**Mean nearest-neighbour distance and surface energy of films with (010) faces**

The mean nearest-neighbour distance and surface energy of 14 films with (010) faces are given below. Each value is a calculated result. The calculations used SevenNet-l3i5 in SevenNet 0.13.0.

| crystal | crystal structure | film | mean nearest-neighbour distance (Å) | surface energy (J/m²) |
|---|---|---|---|---|
| TiNbO4(010) | Cmmm | 13.7 Å | 1.959 | 0.514 |
| NiPdSi2(010) | Pmc2_1 | 5.8 Å | 2.314 | 1.801 |
| TaNbO5(010) | P2_1/m | 3.8 Å | 1.864 | 0.544 |
| Y2ScNbO7(010) | Cm | 9.6 Å | 1.970 | 1.169 |
| Pt3Te4Se2(010) | Cm | 6.0 Å | 2.550 | 0.550 |
| NaLiAl2O4(010) | C2/m | 5.7 Å | 1.875 | 1.334 |
| PdSi(010) | Pnma | 6.9 Å | 2.416 | 1.137 |
| AlGa2As2P(010) | Cm | 7.9 Å | 2.386 | 0.663 |
| K2BiSbTe4(010) | C2/m | 6.7 Å | 3.161 | 0.338 |
| FeAsS(010) | P2_1/c | 14.0 Å | 2.242 | 0.997 |
| ZrTiSi4(010) | Amm2 | 7.2 Å | 2.512 | 1.951 |
| GeSnO4(010) | Cmmm | 16.4 Å | 1.956 | 0.963 |
| CuSbSe2(010) | Pnma | 4.0 Å | 2.417 | 0.088 |
| MgTi2O5(010) | Cmcm | 9.8 Å | 1.879 | 1.141 |

The highest surface energy belongs to ZrTiSi4(010), with 1.951 J/m². The lowest belongs to CuSbSe2(010), with 0.088 J/m². Knowing the surface energy does not help to predict the mean nearest-neighbour distance for these crystals. PdSi(010) has a surface energy of 1.137 J/m², and MgTi2O5(010) one of 1.141 J/m². These are nearly equal. The mean nearest-neighbour distance is 2.416 Å for PdSi(010) but 1.879 Å for MgTi2O5(010).